### Crystals that contain barium: minimum direct gap and effective electron mass

Below you'll find 11 crystals that contain barium with their minimum direct gap and effective electron mass. These are calculated values. The method was LDA, run in VASP. I took structures that had already been relaxed with r2SCAN. The mean atomic mass is not a result of the calculations. It follows from the formula.

```
crystal,structure,minimum direct gap (eV),electron mass (mₑ),mean atomic mass (u)
Ba2MgGe2O7,P-42_1m,3.759,0.39,46.35
Ba2CdGe2O7,P-42_1m,2.959,0.37,53.69
BaMgC4,Cmmm,2.287,0.54,34.95
BaSrTi2O6,Pmm2,2.016,0.62,41.67
Ba2CaTi3O9,P-3m1,1.905,0.55,40.16
BaSrSb2O6,Cm,1.763,0.31,56.45
Ba2CdSe2F2,P-4m2,1.684,0.27,83.29
BaYSe2F,P4/mmm,1.650,0.32,80.64
Ba4Y2ScInSe10,Cm,1.347,0.43,93.15
Ba4Y2ScSbSe10,Cm,1.254,0.48,93.53
Ba2HfPbO6,P4/mmm,0.819,0.19,75.63
```

Ba2MgGe2O7 comes out with the largest minimum direct gap, 3.759 eV. At the other end is Ba2HfPbO6, with 0.819 eV. Minimum direct gap and mean atomic mass mostly move in opposite directions. Where the minimum direct gap is larger, the mean atomic mass is usually lower.

Ba2CdGe2O7 and Ba2CaTi3O9 go against this. Ba2CdGe2O7 has the larger minimum direct gap, 2.959 eV against 1.905 eV. Yet its mean atomic mass is higher, 53.69 u against 40.16 u. Ba2MgGe2O7 and BaMgC4 form a further exception. Ba2MgGe2O7 has 3.759 eV for its minimum direct gap and BaMgC4 has 2.287 eV, so the minimum direct gap of Ba2MgGe2O7 is larger. Even so, Ba2MgGe2O7 has a mean atomic mass of 46.35 u, which is higher than the 34.95 u of BaMgC4. For the 3 crystals that contain yttrium, I get a mean minimum direct gap of 1.417 eV. The remaining ones give 2.149 eV.